Comparing elastic constant C33, transverse speed of sound, elastic constant C44 and lattice thermal conductivity at 300 K among crystals of four elements

Here we look at 6 crystals of four elements. Their elastic constant C33, transverse speed of sound, elastic constant C44 and lattice thermal conductivity at 300 K, as listed below, are results of calculations with r2SCAN, performed in the unnamed code.

```
crystal	C33 (GPa)	transverse speed of sound (km/s)	C44 (GPa)	lattice thermal conductivity at 300 K (W/(m K))
AlIn2AsP2 (P3m1)	139.40	2.891	32	35.76
ScGaIn2O6 (P-6m2)	277.07	3.452	82	13.20
Al2GaInSb4 (P-4m2)	79.60	2.468	38	19.76
Mg2ZnCdO4 (P3m1)	195.95	2.804	32	20.67
Ga2InSbAs2 (P3m1)	122.20	2.497	30	10.81
Ga2InAs2P (P3m1)	148.62	2.842	36	18.97
```

If we compare lattice thermal conductivity at 300 K and transverse speed of sound, no consistent pattern emerges in this set. Among these crystals, the lattice thermal conductivity at 300 K is highest for AlIn2AsP2 and lowest for Ga2InSbAs2, with values of 35.76 W/(m K) and 10.81 W/(m K) respectively.